# Computed elastic constant C12 and transverse speed of sound of crystals of two elements

Below are elastic constant C12 and transverse speed of sound of 9 crystals of two elements, calculated with Stillinger-Weber using LAMMPS.

```
crystal	structure	C12 (GPa)	transverse speed of sound (km/s)
GaN	wurtzite	140.0	4.179
ZnS	P6_3mc	65.0	2.332
ZnS	wurtzite	64.7	2.330
ZnS	zinc blende	66.1	2.309
ZnSe	R3m	45.3	2.268
ZnSe	P6_3mc	45.4	2.267
ZnSe	zinc blende	47.5	2.261
HgS	P6_3mc	54.0	1.775
HgTe	P6_422	42.0	0.874
```

On the whole, elastic constant C12 follows transverse speed of sound: where the transverse speed of sound is higher, the elastic constant C12 tends to be higher. The trend does not hold for ZnSe (R3m) and HgS. Although the transverse speed of sound of ZnSe (R3m) is higher (2.268 km/s versus 1.775 km/s), its elastic constant C12 is lower (45.3 GPa versus 54.0 GPa). The 3 crystals that contain selenium have a mean elastic constant C12 of 46.1 GPa, the others one of 72.0 GPa.